Computed mean nearest-neighbour distance, Fermi velocity and density of elemental crystals

We calculate the mean nearest-neighbour distance, Fermi velocity and density of 12 elemental crystals with PBEsol+SOC, using VASP 6.6.1, and collect the results below.

```
crystal	structure	mean nearest-neighbour distance (Å)	mean Fermi velocity (×10⁵ m/s)	density (g/cm³)
Ru	hcp	2.630	6.517	12.599
Bi	fcc	3.521	11.690	11.247
Ag	bcc	2.792	13.620	10.695
Mo	bcc	2.710	8.137	10.396
Mo	fcc	2.804	5.468	10.215
Nb	bcc	2.844	5.880	8.716
In	I4/mmm	3.250	15.187	7.476
Zr	bcc	3.049	4.222	6.945
Ba	bcc	4.223	3.708	3.933
Al	fcc	2.837	14.464	2.776
Rb	bcc	4.820	7.289	1.647
Li	fcc	3.050	7.929	0.574
```

We see no clear trend linking the density to the Fermi velocity in these data. In has the highest Fermi velocity in the table, at 15.187 ×10⁵ m/s, and Ba the lowest, at 3.708 ×10⁵ m/s.